**Exercise: gap between filled and empty levels and maximum atomic spin moment for point defects in crystals that contain silicon**

This exercise uses 7 point defects in crystals that contain silicon. Their gap between filled and empty levels and maximum atomic spin moment come from calculations with r2SCAN+rVV10 in the unnamed code.

| crystal | crystal structure | defect | gap between filled and empty levels (eV) | max. spin moment of an atom (μB) |
|---|---|---|---|---|
| SiO2 | I-42d | 6.25% Fe | 1.17 | 3.088 |
| Ni2SiO4 | spinel | P-doped, cell of 56 atoms | 0.00 | 1.675 |
| SiC | P6_3mc | Re-doped, cell of 32 atoms | 0.00 | 0.531 |
| Y2Si2O7 | P2_1/m | B-doped, cell of 44 atoms | 1.01 | 0.375 |
| In2Si2O7 | C2/m | Ge-doped, cell of 33 atoms | 0.36 | 0.267 |
| Si3N4 | P31c | In-doped, cell of 28 atoms | 0.00 | 0.219 |
| Mg2SiO4 | spinel | Sb-doped, cell of 56 atoms | 1.25 | 0.188 |

The maximum atomic spin moment and the gap between filled and empty levels show no clear relation in this table.